Calculated maximum gap near the Fermi level and change in volume per atom for 16 point defects in crystals that contain tellurium (r2SCAN, the unnamed code).

| crystal | crystal structure | defect | max. gap near the Fermi level (eV) | change in volume (%) |
|---|---|---|---|---|
| Zn5TeSe4 | I-4m2 | 10% Sb | 0.63 | 4.497 |
| Zn3Cd3TeSe5 | P3m1 | I-doped, cell of 36 atoms | 0.88 | 3.235 |
| GeSn4Te5 | I4 | Pb-doped, cell of 40 atoms | 0.64 | 1.170 |
| GeTe | R3m | Bi-doped, cell of 54 atoms | 0.59 | 1.084 |
| ZnTe | zinc blende | 3.7% Cd | 1.74 | 0.874 |
| BaTe | rock salt | Sb-doped, cell of 32 atoms | 1.51 | 0.110 |
| TaCu3Te4 | P-43m | Bi-doped, cell of 32 atoms | 1.06 | 0.096 |
| Al2TeC | R3m | Ga-doped, cell of 64 atoms | 0.42 | 0.020 |
| MgZn2Te3 | Cm | 16.7% Al | 1.80 | 0.016 |
| Ag2HgSiTe2Se2 | C2 | Li-doped, cell of 32 atoms | 0.47 | -0.863 |
| Pb3TeSeS | P3m1 | Ga-doped, cell of 24 atoms | 0.40 | -1.333 |
| BeTe | zinc blende | P-doped, cell of 54 atoms | 2.33 | -1.474 |
| Cs2MnTe2 | C2/c | Ba-doped, cell of 30 atoms | 2.25 | -2.173 |
| Ga4SnSb2Te | I-42m | P-doped, cell of 32 atoms | 0.47 | -2.773 |
| Cu2GeTeS2 | Imm2 | N-doped, cell of 30 atoms | 0.43 | -2.998 |
| Zn3Be2Te3Se2 | R3m | P-doped, cell of 30 atoms | 1.35 | -3.164 |

No clear trend links the change in volume per atom to the maximum gap near the Fermi level here. The maximum gap near the Fermi level hardly differs between Zn5TeSe4 with 10% Sb (0.63 eV) and Pb-doped GeSn4Te5 (0.64 eV), yet the change in volume per atom does: 4.497 % against 1.170 %.